### Films with (11-20) faces: minimum direct gap and electron affinity

We calculated the minimum direct gap and electron affinity of 6 films with (11-20) faces with WC, using PySCF 2.15.1, and collected the results in the table below. The crystal structures used here had been relaxed beforehand with r2SCAN.

| crystal | crystal structure | film | minimum direct gap (eV) | electron affinity (eV) |
|---|---|---|---|---|
| Cd2TeS(11-20) | R3m | 6.5 Å | 1.55 | 3.918 |
| Al2InAs3(11-20) | P3m1 | 8.2 Å | 1.42 | 3.941 |
| AlBSb2(11-20) | R3m | 4.0 Å | 1.10 | 4.066 |
| AlTlAsP(11-20) | P3m1 | 12.3 Å | 0.57 | 4.237 |
| CdHgTeSe(11-20) | P3m1 | 9.1 Å | 1.10 | 4.285 |
| Al2SbAs(11-20) | R3m | 10.5 Å | 0.99 | 4.392 |

- For the electron affinity, the range runs from 3.918 eV for Cd2TeS(11-20) up to 4.392 eV for Al2SbAs(11-20).
- There is a tendency for a larger minimum direct gap to come with a smaller electron affinity, with some exceptions.
- The trend does not hold for CdHgTeSe(11-20) and AlTlAsP(11-20). The minimum direct gap is 1.10 eV for CdHgTeSe(11-20) and 0.57 eV for AlTlAsP(11-20), while the electron affinity is 4.285 eV for CdHgTeSe(11-20), which is larger than the 4.237 eV of AlTlAsP(11-20).